Using PBEsol in the unnamed code, we calculated the band gaps of 7 crystals that contain tungsten, and the results are listed below. For mean atomic mass, the formula is all that is needed, so this column is not a calculated property.

| crystal | mean atomic mass (u) | band gap (eV) |
|---|---|---|
| SrWO4 (I4_1/a) | 56 | 4.44 |
| Ca3WO6 (P2_1/c) | 40 | 3.20 |
| LaWN3 (P2_1/m) | 73 | 1.70 |
| WO3 (Pbcm) | 58 | 1.19 |
| WTeS (P3m1) | 114 | 0.02 |
| WTe3 (ReO3 type) | 142 | 0.00 |
| W3Si2 (Cm) | 122 | 0.00 |

Of the crystals listed, 3 contain oxygen. Their mean band gap is 2.94 eV, while the others have a mean of 0.43 eV. In most cases, the crystals with a higher mean atomic mass show a smaller band gap. Counterexample: SrWO4, mean atomic mass 56 u, band gap 4.44 eV, against Ca3WO6, mean atomic mass 40 u, band gap 3.20 eV. The mean atomic mass is higher for SrWO4, the band gap larger.